Calculated band gap, effective hole mass and formation energy of crystals of space group C2/m that contain antimony

Listed are 11 crystals of space group C2/m that contain antimony with their band gap, effective hole mass and formation energy, each calculated with PBEsol in VASP.

```
crystal       band gap (eV)  hole mass (mₑ)  formation energy (eV/atom)
Mg2Sb2O7                2.1           4.091                      −1.890
Cs2NbW2SbO12            2.9           1.743                      −2.272
Zn3Sb2S2Cl8             2.5           1.481                      −0.829
K4AgAuSb2               1.0           1.219                      −0.426
AgSbO2                  1.6           0.995                      −0.859
Ba2BiSbO6               1.7           0.835                      −2.170
Sr2Sb2S3O2              1.0           0.528                      −1.603
BaSrMg4Sb4              0.8           0.220                      −0.765
SrCaMg4Sb4              0.8           0.213                      −0.734
Mg3SbAs                 0.4           0.158                      −0.468
NaTlSb2Te4              0.4           0.151                      −0.320
```

No crystal in the table exceeds the effective hole mass of Mg2Sb2O7 (4.091 mₑ), and none falls below that of NaTlSb2Te4 (0.151 mₑ). Where the band gap is larger, the effective hole mass is mostly larger too. The tendency does not hold for Ba2BiSbO6 and K4AgAuSb2: the band gap of Ba2BiSbO6 is larger (1.7 eV against 1.0 eV), but its effective hole mass, 0.835 mₑ, is smaller than that of K4AgAuSb2, 1.219 mₑ. For the 5 crystals that contain oxygen, the effective hole mass averages 1.638 mₑ. The remaining crystals average 0.574 mₑ.